Band gap and electron affinity of films that contain aluminium

Below you'll find band gap and electron affinity for 10 films that contain aluminium. These are calculated values. I used GPAW with PBEsol+D3(BJ). I didn't relax the structures with the method used here. They had been relaxed with PBE beforehand.

```
crystal	crystal structure	film	band gap (eV)	electron affinity (eV)
Al4GaP5(100)	I-4	4.4 Å	0.7	5.1
AlH3(11-20)	R-3c	11.2 Å	1.6	4.9
AlGa2As3(100)	Imm2	6.1 Å	0.3	4.8
AlIn2As2P(010)	Cm	6.3 Å	0.6	4.6
Al2InAs3(010)	Imm2	18.7 Å	0.8	4.3
AlBAs2(11-20)	R3m	16.7 Å	0.3	4.3
Al2CO(010)	Ima2	7.8 Å	0.5	3.7
GaAlN2(11-20)	P3m1	7.9 Å	2.1	3.7
CaAl2Ge2(11-20)	P-3m1	8.4 Å	0.4	3.5
AlN(10-10)	wurtzite	5.4 Å	2.6	3.1
```

The 4 crystals that contain arsenic have a mean band gap of 0.5 eV. The others average 1.3 eV. There is no clear trend between electron affinity and band gap in these crystals.